**Computed band gaps for crystals that contain lithium**

For 19 crystals that contain lithium, the band gaps were computed with PBE+D3 using CP2K, and the results are given in the table. Structural relaxation preceded the calculations and was carried out with PBE. Values of the mean atomic mass come from the chemical formula alone and are not outputs of the calculations.

```
crystal        structure  band gap (eV)  mean atomic mass (u)
CsLiBr2           P4/nmm           4.17                  74.9
Li3AuBr4          I4/mmm           0.00                  67.2
Cs2LiCl3            Cmcm           5.11                  63.2
Li4I3Cl            Pm-3m           4.35                  55.5
Na3Li3Sb2           P3m1           0.91                  41.7
LiInO2              R-3m           2.19                  38.4
CaLiInF6           P-31c           5.48                  30.6
LiCuO             I4/mmm           1.37                  28.8
CaLiGaF6           P-31c           6.38                  25.6
LiAl3         Cu3Au type           0.00                  22.0
LiZnP2HO7            P-1           4.51                  20.6
NaLiCl2O8           Amm2           5.32                  19.1
Li16Sb2N8O           R-3           2.61                  17.9
Li2MgSi2O6           R-3           3.56                  17.3
NaLi3C2O6           C2/m           4.04                  13.7
KLiH2O2               Pm           3.02                  13.3
Li3P            P6_3/mmc           0.81                  12.9
Li2O        antifluorite           5.19                  10.0
LiMgH3               R3c           4.17                   6.9
```

The mean atomic mass of Cs2LiCl3 is 63.2 u, that of Li2O is 10.0 u, even though their band gap is nearly identical (5.11 eV and 5.19 eV). For the crystals listed, the mean atomic mass varies without any clear dependence on the band gap. A mean band gap of 4.93 eV is found for the 3 crystals that contain chlorine, against 3.03 eV for all others in the table.